For 8 crystals that contain magnesium, we calculated the density, volume per atom and density of states near the Fermi level with LDA, using GPAW. The results are collected in the table below.

| crystal | structure | density (g/cm³) | volume per atom (Å³) | DOS within 0.2 eV of the Fermi level (states/eV per atom) |
|---|---|---|---|---|
| Mg2CuO3 | P-3m1 | 4.9 | 9.0 | 0.652 |
| Mg2ZnCu3 | R-3m | 6.1 | 13.7 | 0.371 |
| LiMg2Sn | Cm | 3.5 | 20.6 | 0.330 |
| Mg2AgAu | Heusler | 8.8 | 16.7 | 0.260 |
| MgZnCu | Imma | 6.0 | 14.1 | 0.231 |
| MgAlAg2 | Heusler | 6.9 | 16.0 | 0.205 |
| Mg2PbSbBr3 | P4/mmm | 5.2 | 28.1 | 0.139 |
| MgGeSe3 | R-3 | 5.1 | 21.6 | 0.100 |

The highest density of states near the Fermi level in the table belongs to Mg2CuO3 (0.652 states/eV per atom), and the lowest to MgGeSe3 (0.100 states/eV per atom). The volume per atom and the density of states near the Fermi level broadly move in opposite directions: a larger volume per atom usually goes with a lower density of states near the Fermi level. An example that departs from the trend is LiMg2Sn. Its volume per atom of 20.6 Å³ lies above the 14.1 Å³ of MgZnCu, yet its density of states near the Fermi level is higher: 0.330 states/eV per atom against 0.231 states/eV per atom.